Calculations with PBEsol in VASP 6.6.1 supply the maximum gap near the Fermi level and distance to the site's neighbours of 7 magnesium-doped crystals, and the table collects the results.

| crystal | crystal structure | defect | max. gap near the Fermi level (eV) | mean distance to neighbours (Å) |
|---|---|---|---|---|
| Al4GeO8 | C2/m | Mg-doped, cell of 26 atoms | 3.76 | 2.04 |
| YScAl2N4 | C2 | Mg-doped, cell of 32 atoms | 1.14 | 2.21 |
| LiH | rock salt | Mg-doped, cell of 54 atoms | 2.77 | 1.97 |
| BiSbTe2Se | – | Mg-doped, sheet, cell of 20 atoms | 0.69 | 2.86 |
| Zn5Cd3S8 | P3m1 | Mg-doped, cell of 48 atoms | 1.29 | 2.45 |
| AlSb | Cmc2_1 | Mg-doped, +0.5% biaxial strain in the (11-20) plane, cell of 32 atoms | 0.94 | 2.77 |
| GaN | zinc blende | Mg-doped, cell of 32 atoms | 1.81 | 2.04 |

If we order the crystals by distance to the site's neighbours, we see that those with a larger distance to the site's neighbours mostly have a smaller maximum gap near the Fermi level, though not in every case. Mg-doped Al4GeO8 and Mg-doped LiH run against this tendency. Mg-doped Al4GeO8 has the larger distance to the site's neighbours (2.04 Å against 1.97 Å), while its maximum gap near the Fermi level of 3.76 eV is larger than the 2.77 eV of Mg-doped LiH. Of all the crystals in the table, Mg-doped Al4GeO8 has the largest maximum gap near the Fermi level, at 3.76 eV, whereas Mg-doped BiSbTe2Se has the smallest maximum gap near the Fermi level, at 0.69 eV.